**Crystals that contain carbon: calculated density of states near the Fermi level and Fermi velocity**

The table lists the density of states near the Fermi level and Fermi velocity of 13 crystals that contain carbon, calculated with LDA in FLEUR. Structural relaxation was carried out separately, with PBE, before these values were calculated. No calculation is needed for the mean atomic mass, which is determined by the formula.

```
crystal          DOS within 0.2 eV of the Fermi level (states/eV per atom)  mean Fermi velocity (×10⁵ m/s)  mean atomic mass (u)
ZrTaC2 (P4/mmm)                                                      0.291                             7.3                  74.0
Zr2CO (R-3m)                                                         0.300                             6.4                  52.6
TiTaC2 (P4/mmm)                                                      0.304                             6.7                  63.2
ZrNbC2 (R-3m)                                                        0.322                             6.2                  52.0
NbWCN (R3m)                                                          0.367                             6.0                  75.7
TiMoCN (R3m)                                                         0.402                             5.1                  42.5
MoSiC2 (R3m)                                                         0.405                             3.1                  37.0
NbVC2 (R-3m)                                                         0.439                             4.8                  42.0
HfAlWC (R3m)                                                         0.449                             4.0                 100.3
TaSiC2 (P3m1)                                                        0.505                             3.2                  58.3
ZrTiC (R3m)                                                          0.563                             3.2                  50.4
TiTaSiC (R3m)                                                        0.593                             4.3                  67.2
MoC (rock salt)                                                      0.642                             5.8                  54.0
```

The highest Fermi velocity here belongs to ZrTaC2 (7.3 ×10⁵ m/s), and the lowest to MoSiC2 (3.1 ×10⁵ m/s). On the whole, the Fermi velocity tends to be lower where the density of states near the Fermi level is higher. MoC and MoSiC2 run against this trend. The density of states near the Fermi level of MoC is higher (0.642 states/eV per atom versus 0.405 states/eV per atom), while its Fermi velocity is higher (5.8 ×10⁵ m/s versus 3.1 ×10⁵ m/s). Averaged over the 3 crystals that contain silicon, the Fermi velocity is 3.5 ×10⁵ m/s, compared with 5.5 ×10⁵ m/s for the others.